Worked example with films with (11-20) faces that contain silicon: work function and density of states near the Fermi level

The table below lists the work function and density of states near the Fermi level of 10 films with (11-20) faces that contain silicon, all calculated with r2SCAN+SOC in the unnamed plane-wave code. For the geometry, the structures were taken as relaxed earlier with PBEsol.

| crystal | crystal structure | film | work function (eV) | DOS within 0.2 eV of the Fermi level (states/eV per atom) |
|---|---|---|---|---|
| Ta7Si2C5(11-20) | – | 11 Å, Si at the surface | 4.856 | 0.671 |
| Ta10Si2C3S5(11-20) | – | 8 Å, Si at the surface | 4.589 | 0.490 |
| BaSi2(11-20) | P6/mmm | 4.1 Å | 3.309 | 0.426 |
| Si7Pb(11-20) | R3m | 3.9 Å | 4.491 | 0.301 |
| ZrTa2Si3C6(11-20) | – | 10 Å, Zr at the surface | 2.920 | 0.281 |
| HfTa2Si3C6(11-20) | – | 10 Å, Hf at the surface | 3.023 | 0.269 |
| WSiC2(11-20) | P6_3mc | 4.6 Å | 4.629 | 0.229 |
| Ta2NbSi3C6(11-20) | – | 10 Å, Nb at the surface | 3.900 | 0.211 |
| TaSiC2(11-20) | – | 10 Å, Ta at the surface | 4.025 | 0.202 |
| ZnSiSb2(11-20) | R3m | 10.7 Å | 4.634 | 0.194 |

In this set of crystals, the work function does not tell us much about the density of states near the Fermi level. The two show no clear connection. A quick scan shows that the density of states near the Fermi level ranges from 0.194 states/eV per atom for ZnSiSb2(11-20) up to 0.671 states/eV per atom for Ta7Si2C5(11-20).